Calculations with PBE in GPAW 26.7.0 were carried out for 7 crystals that contain titanium. The table gives the resulting band gap and effective hole mass. All calculations start from geometries relaxed with LDA.

```json
[
  {"crystal": "Ba2SrCaTi4O12", "structure": "Imm2", "band gap (eV)": 2.067, "hole mass (mₑ)": 1.198},
  {"crystal": "ZrTiCd2S2O4", "structure": "I4mm", "band gap (eV)": 0.862, "hole mass (mₑ)": 1.056},
  {"crystal": "NaTi2BiO6", "structure": "P4mm", "band gap (eV)": 2.373, "hole mass (mₑ)": 0.508},
  {"crystal": "Sc2TiZnO6", "structure": "R3", "band gap (eV)": 3.282, "hole mass (mₑ)": 1.629},
  {"crystal": "ZrTiSn2S2O4", "structure": "I4mm", "band gap (eV)": 0.482, "hole mass (mₑ)": 0.355},
  {"crystal": "TiSiN2O", "structure": "Cc", "band gap (eV)": 2.465, "hole mass (mₑ)": 1.966},
  {"crystal": "ZrTiGe2O6", "structure": "I4mm", "band gap (eV)": 1.497, "hole mass (mₑ)": 0.618}
]
```

A larger band gap generally goes together with a larger effective hole mass in this table. Comparing NaTi2BiO6 with ZrTiCd2S2O4 gives a counterexample. The band gap is larger for NaTi2BiO6 (2.373 eV against 0.862 eV), while the effective hole mass is smaller (0.508 mₑ against 1.056 mₑ). For the 3 entries that contain zirconium, the effective hole mass averages 0.676 mₑ. The remaining entries average 1.325 mₑ.